For 11 crystals of space group P-4m2 that contain bismuth, the lattice parameter a and formation energy were computed at the PET-OMat-S level in UPET and are listed here.

| crystal | a (Å) | formation energy (eV/atom) |
|---|---|---|
| LaGdPt2Bi2 | 4.864 | −0.9949 |
| LiNd2AgBi4 | 4.556 | −0.5937 |
| Ca2ScMnBi4 | 4.556 | −0.4178 |
| Li4Ag2BiSb | 4.674 | −0.3997 |
| Ca2ZrMnBi4 | 4.514 | −0.3510 |
| Ca2TiMnBi4 | 4.495 | −0.3130 |
| Ca2HfMnBi4 | 4.477 | −0.3086 |
| SrHfBi4Sb2 | 5.280 | −0.1466 |
| Al2GaBiSb4 | 4.477 | 0.0037 |
| Ni2BiBr | 3.512 | 0.2144 |
| B2BiAs | 3.650 | 0.5277 |

On the whole, the lattice parameter a tended to be smaller where the formation energy was higher. The trend did not hold for SrHfBi4Sb2 and LiNd2AgBi4: SrHfBi4Sb2 had the higher formation energy (−0.1466 eV/atom, against −0.5937 eV/atom for LiNd2AgBi4), but its lattice parameter a, 5.280 Å, was larger than that of LiNd2AgBi4, 4.556 Å.